### Formation energy, density and degree of spin polarisation near the Fermi level of crystals that contain iron

We report the formation energy, density and degree of spin polarisation near the Fermi level of 9 crystals that contain iron. The values were obtained from PBE calculations in the unnamed code.

| crystal | formation energy (eV/atom) | density (g/cm³) | degree of spin polarisation (%) |
|---|---|---|---|
| Fe2Co5 (C2/m) | 0.02 | 8.617 | 64.94 |
| FeSi (C2/m) | -0.34 | 5.708 | 22.23 |
| Ba2FeMoO6 (Fm-3m) | -2.29 | 6.464 | 100.00 |
| FeMo (P4/mmm) | 0.16 | 9.248 | 15.28 |
| Fe2Co3Pt (Cmmm) | -0.02 | 10.932 | 64.86 |
| FeCo (C2/m) | -0.03 | 8.319 | 59.10 |
| FePd (CsCl type) | 0.07 | 9.488 | 83.83 |
| LaYFe2O6 (P4/mmm) | -2.26 | 6.492 | 64.42 |
| Fe3GeSn (R3m) | -0.03 | 7.955 | 16.62 |

Crystals with a higher formation energy tend to have a higher density as well. FeMo and Fe2Co3Pt run against this tendency. FeMo has the higher formation energy of the two (0.16 eV/atom against -0.02 eV/atom), yet its density is lower (9.248 g/cm³ against 10.932 g/cm³). FeMo shows the highest formation energy, 0.16 eV/atom. At the other end, Ba2FeMoO6 has the lowest formation energy, -2.29 eV/atom.